Listed below are 9 crystals with the Heusler structure together with their density of states near the Fermi level and Fermi velocity. These values were obtained from calculations with r2SCAN performed in VASP. Structural relaxation had been carried out separately, with PBE, prior to these calculations. The column for the mean atomic mass was determined by the formula of each compound, not by the calculations.

| crystal | mean atomic mass (u) | DOS within 0.2 eV of the Fermi level (states/eV per atom) | mean Fermi velocity (×10⁵ m/s) |
|---|---|---|---|
| Cd2RhW | 128 | 1.98 | 1.497 |
| FePt2Ir | 160 | 1.03 | 3.321 |
| VNi2Sn | 72 | 1.03 | 2.287 |
| GaCoW2 | 124 | 0.95 | 3.813 |
| VFe2Si | 48 | 0.74 | 1.687 |
| Ni2AuSn | 108 | 0.52 | 6.813 |
| LiPd2Sn | 85 | 0.39 | 9.049 |
| Zn2AuPd | 109 | 0.30 | 11.717 |
| Cu2AuSn | 111 | 0.26 | 11.421 |

The Fermi velocity was highest for Zn2AuPd, at 11.717 ×10⁵ m/s, and lowest for Cd2RhW, at 1.497 ×10⁵ m/s. In most cases, a higher density of states near the Fermi level was accompanied by a lower Fermi velocity. An exception to this tendency was FePt2Ir: its density of states near the Fermi level was higher than that of VFe2Si (1.03 states/eV per atom against 0.74 states/eV per atom), yet its Fermi velocity was higher (3.321 ×10⁵ m/s against 1.687 ×10⁵ m/s).